The mean nearest-neighbour distance, transverse speed of sound, elastic constant C44 and elastic constant C12 of 13 crystals of space group Fm-3m were calculated with LDA in SIESTA, and the results are collected in the following table.

\begin{tabular}{lrrrr}
\hline
crystal & mean nearest-neighbour distance (Å) & transverse speed of sound (km/s) & C44 (GPa) & C12 (GPa) \\
\hline
Sr2VAlO6 & 2.026 & 4.90 & 148.8 & 125.4 \\
Ba2LiBrO6 & 2.057 & 3.20 & 84.5 & 81.3 \\
Ba2NaBrO6 & 2.064 & 3.30 & 64.8 & 60.4 \\
KBa2BrO6 & 2.089 & 2.96 & 34.5 & 41.7 \\
TiSnPb2O6 & 2.118 & 2.73 & 49.6 & 123.9 \\
Sr2CaMoO6 & 2.121 & 3.39 & 32.9 & 61.4 \\
Ba2TiSnO6 & 2.144 & 4.09 & 116.5 & 104.2 \\
Ba2CaMoO6 & 2.145 & 3.60 & 62.8 & 66.4 \\
Cs2CdPbF6 & 2.410 & 1.93 & 12.9 & 34.9 \\
K2InAgCl6 & 2.714 & 1.56 & 2.8 & 23.1 \\
Cs2InAgCl6 & 2.736 & 1.90 & 12.2 & 25.2 \\
Li3In & 2.797 & 2.47 & 34.9 & 26.1 \\
Cs2CdPbI6 & 3.178 & 1.35 & 5.8 & 12.8 \\
\hline
\end{tabular}

If we order the crystals by elastic constant C12, the mean nearest-neighbour distance mostly decreases along the list, so a higher elastic constant C12 tends to come with a smaller mean nearest-neighbour distance. A case that runs against it is Ba2TiSnO6, whose elastic constant C12 of 104.2 GPa exceeds the 60.4 GPa of Ba2NaBrO6, while its mean nearest-neighbour distance of 2.144 Å is larger than the value for Ba2NaBrO6, 2.064 Å. Of all the crystals in the table, Cs2CdPbI6 has the largest mean nearest-neighbour distance, 3.178 Å, and Sr2VAlO6 the smallest, 2.026 Å.